I calculated the minimum optical phonon frequency, effective hole mass and effective electron mass of 10 crystals of space group R-3c with PBEsol in VASP 6.6.1, and the results are in the table below.

| crystal | min. optical phonon at Γ (cm⁻¹) | hole mass (mₑ) | electron mass (mₑ) |
|---|---|---|---|
| AlH3 | 287.19 | 1.0 | 0.3 |
| LuYO3 | -199.57 | 0.9 | 0.5 |
| AlGaO3 | -173.68 | 0.8 | 0.3 |
| Al2Se3 | 109.00 | 0.5 | 0.1 |
| LuScO3 | -250.27 | 0.8 | 0.6 |
| LaAlS3 | 29.09 | 0.5 | 0.8 |
| ScBSe3 | 38.61 | 0.4 | 0.7 |
| ScBO3 | 175.23 | 1.6 | 1.4 |
| CdCO3 | 90.16 | 1.6 | 0.6 |
| ScInO3 | -157.20 | 0.7 | 0.3 |

In this table, the minimum optical phonon frequency and the effective hole mass are not related in any clear way. The minimum optical phonon frequency ranges from -250.27 cm⁻¹ for LuScO3 to 287.19 cm⁻¹ for AlH3. For the 6 crystals that contain oxygen, the average minimum optical phonon frequency is -85.89 cm⁻¹. For all the others it is 115.97 cm⁻¹. You will see some negative values among the phonon frequencies. These are how imaginary frequencies are written here, and an imaginary frequency tells us the structure is not stable as given.